Lattice parameter a, shear modulus, Debye temperature and elastic constant C44 computed for a set of crystals with the cubic perovskite structure

The table lists the lattice parameter a, shear modulus, Debye temperature and elastic constant C44 of 10 crystals with the cubic perovskite structure, calculated with rigid-ion Morse in LAMMPS.

```
crystal	a (Å)	shear modulus (GPa)	elastic Debye temperature (K)	C44 (GPa)
SrZrO3	4.159	100.9	598	71.94
CaSnO3	4.014	94.0	593	81.21
BaZrO3	4.196	104.3	552	82.80
BaSnO3	4.125	92.2	491	97.49
MgTiO3	3.811	103.0	793	111.09
CaTiO3	3.848	105.1	757	121.73
CaGeO3	3.747	124.6	748	155.57
SrGeO3	3.828	110.4	626	157.92
BaGeO3	3.916	95.6	531	159.73
BaSiO3	3.842	76.9	521	188.71
```

The highest shear modulus in the table belongs to CaGeO3, at 124.6 GPa, and the lowest to BaSiO3, at 76.9 GPa. As a tendency, the Debye temperature increases with the shear modulus. SrGeO3 and MgTiO3 are one exception to this tendency: SrGeO3 has the higher shear modulus (110.4 GPa against 103.0 GPa), yet its Debye temperature is lower (626 K against 793 K). A similar shear modulus does not imply a similar Debye temperature: BaZrO3 and MgTiO3 have shear moduli of 104.3 GPa and 103.0 GPa but Debye temperatures of 552 K and 793 K. The 4 crystals that contain barium have a mean shear modulus of 92.2 GPa. The others have a mean shear modulus of 106.3 GPa.